Values of formation energy and maximum atomic spin moment for crystals of space group Imma that contain sulfur

Below are 8 crystals of space group Imma that contain sulfur with their formation energy and maximum atomic spin moment. The values come from calculations with PBE, run in VASP. The mean atomic mass comes from the chemical formula, not from the calculations.

| crystal | mean atomic mass (u) | formation energy (eV/atom) | max. spin moment of an atom (μB) |
|---|---|---|---|
| ZnCrAlS4 | 38.94 | -0.8920 | 2.9 |
| MnCoNiS4 | 42.97 | -0.5303 | 2.7 |
| CrAlCdS4 | 45.66 | -0.8312 | 2.9 |
| ReSnS4 | 72.19 | -0.2900 | 0.3 |
| MnFeCoS4 | 42.57 | -0.4425 | 2.8 |
| VMnCoS4 | 41.86 | -0.5466 | 3.8 |
| VSnS4 | 49.65 | -0.5281 | 1.0 |
| ScInFeS4 | 49.12 | -0.9065 | 3.3 |

- Of these crystals, VMnCoS4 has the largest maximum atomic spin moment, at 3.8 μB. ReSnS4 has the smallest maximum atomic spin moment, at 0.3 μB.
- Crystals with a higher formation energy mostly have a smaller maximum atomic spin moment.
- An exception is VMnCoS4. It has a higher formation energy than ZnCrAlS4 (-0.5466 eV/atom and -0.8920 eV/atom), yet a larger maximum atomic spin moment (3.8 μB and 2.9 μB).